Crystals of space group Pm: band gaps

For 9 crystals of space group Pm, the band gaps were calculated with SCAN using GPAW. The results are collected in the following table. All calculations start from geometries relaxed with r2SCAN+D3(BJ). The column for mean atomic mass requires no calculation of the kind described above. It is determined by the formula.

| crystal | band gap (eV) | mean atomic mass (u) |
|---|---|---|
| Re4Te5Se3 | 0.0 | 135.0 |
| W3MoTe6Se2 | 0.0 | 130.9 |
| Mo4Te5Se3 | 0.0 | 104.9 |
| GaIn3Te4 | 0.4 | 115.6 |
| Ga2In6Te3Se5 | 0.5 | 100.4 |
| GeSnSe2S2 | 0.5 | 68.9 |
| GaIn3Se4 | 0.7 | 91.3 |
| Mo2SeS3 | 1.0 | 61.2 |
| W4Se3S5 | 1.1 | 94.4 |

A higher mean atomic mass generally goes together with a smaller band gap in this table. The tendency does not hold for W4Se3S5 and GeSnSe2S2. Although the mean atomic mass of W4Se3S5 is higher (94.4 u, compared with 68.9 u), its band gap of 1.1 eV is larger than the 0.5 eV of GeSnSe2S2. Averaged over the 5 crystals that contain tellurium, the band gap is 0.2 eV. For the others the average is 0.8 eV.